We calculated maximum shift of a host atom, outward shift of the neighbours and defect formation energy for 6 point defects in crystals that contain nitrogen. All values come from PET-MAD-S 1.6 calculations carried out in UPET 0.3.1.

```
crystal	crystal structure	defect	max. shift of a host atom (Å)	mean outward shift of neighbours (Å)	defect formation energy (eV)
Zr4C3N	R-3m	N-on-C antisite (site 1 of 2), cell of 32 atoms	0.033	0.010	-1.98
ZrHfTi2N4	I-4m2	N vacancy (next to 1 Hf, 3 Ti and 2 Zr), cell of 31 atoms	0.069	0.036	2.92
Zr5C3N2	R-3m	N vacancy, cell of 39 atoms	0.056	0.052	3.52
TiMoN2	P-3m1	Mo-on-Ti antisite, cell of 36 atoms	0.064	0.056	2.40
ZrMoN2	P-6m2	Zr vacancy, cell of 35 atoms	0.070	0.062	1.16
HfTaN2	P-6m2	Hf vacancy, cell of 35 atoms	0.080	0.074	1.81
```

- Among these crystals, the Hf vacancy in HfTaN2 has the largest outward shift of the neighbours, 0.074 Å, and the N-on-C antisite in Zr4C3N has the smallest, 0.010 Å.
- On the whole, maximum shift of a host atom and outward shift of the neighbours rise together in this table: where the maximum shift of a host atom is larger, the outward shift of the neighbours is mostly larger too.
- The comparison of the N vacancy in ZrHfTi2N4 with the N vacancy in Zr5C3N2 runs against the tendency: the maximum shift of a host atom of the N vacancy in ZrHfTi2N4 is larger (0.069 Å against 0.056 Å), whereas its outward shift of the neighbours is smaller (0.036 Å against 0.052 Å).
- Although the maximum shift of a host atom of the N vacancy in ZrHfTi2N4 (0.069 Å) is close to that of the Zr vacancy in ZrMoN2 (0.070 Å), the two differ noticeably in outward shift of the neighbours, with 0.036 Å against 0.062 Å.